This report covers 7 crystals that contain nitrogen. Their transverse speed of sound and volume per atom were obtained from MACE-MPA-0 calculations carried out with MACE 0.3.16.

```
crystal,structure,transverse speed of sound (km/s),volume per atom (Å³)
ZrNb2WN4,Cm,3.51,11.131
ZrHf2TiC2N2,P4/mmm,4.41,11.685
Zr6NbN7,R-3m,4.03,12.052
GaInN2,P3m1,3.12,13.830
HfNbN,P3m1,2.74,14.460
Sc3GaIn2N6,Cm,3.15,14.499
In6As4PN,Pm,2.08,26.345
```

Sorted from the largest volume per atom to the smallest volume per atom, the list starts with In6As4PN at 26.345 Å³ and ends with ZrNb2WN4 at 11.131 Å³. There is a tendency in the table: a larger volume per atom mostly comes with a lower transverse speed of sound. Compare ZrHf2TiC2N2 with ZrNb2WN4. Although ZrHf2TiC2N2 has a larger volume per atom (11.685 Å³ versus 11.131 Å³), its transverse speed of sound is higher (4.41 km/s versus 3.51 km/s). The mean volume per atom is 18.225 Å³ among the 3 crystals that contain indium and 12.332 Å³ among the rest.

A word of caution: whether each of these crystals can be made is not something these calculations show. Some exist only on paper.